We calculated the band gap and volume per atom of 6 crystals of space group Immm that contain sulfur with r2SCAN. The calculations were run in GPAW, and the results are collected in the table below. The mean atomic mass is given from the formula of each crystal. No calculation of the structure enters it.

```
crystal	band gap (eV)	volume per atom (Å³)	mean atomic mass (u)
SnPb4S5	0.30	26.163	111
Ge5Se4S	0.00	21.537	71
Pb5Se4S	0.62	28.801	138
Sr2PdS3	0.00	24.089	63
Ge5Se3S2	0.00	21.038	66
Pb3Se2S	0.60	28.413	135
```

Of the crystals listed, Pb5Se4S has the largest volume per atom, at 28.801 Å³, and Ge5Se3S2 has the smallest volume per atom, at 21.038 Å³. Broadly, the volume per atom follows the band gap: a larger band gap mostly goes with a larger volume per atom. Of the crystals listed, 3 contain lead. Their mean volume per atom is 27.792 Å³, while that of the others is 22.221 Å³.